Band gap and mean nearest-neighbour distance in crystals of space group Cm

The table lists band gap and mean nearest-neighbour distance for 6 crystals of space group Cm. All values were calculated with PBE in CP2K 2026.2. Measured band gaps are usually larger than those calculated with PBE.

```
crystal	band gap (eV)	mean nearest-neighbour distance (Å)
Si4Ge5Pb	0.0	2.45
Al2GaIn3As3P3	0.7	2.46
AlGa5P5N	0.2	2.25
Si9C	0.0	2.19
Si5SnC2	0.0	2.05
MgZnTe2	1.3	2.72
```

Sorting by mean nearest-neighbour distance brings out a trend. A larger mean nearest-neighbour distance generally means a larger band gap. Si4Ge5Pb and AlGa5P5N go against this. Si4Ge5Pb has the larger mean nearest-neighbour distance (2.45 Å against 2.25 Å), yet its band gap is smaller: 0.0 eV against 0.2 eV.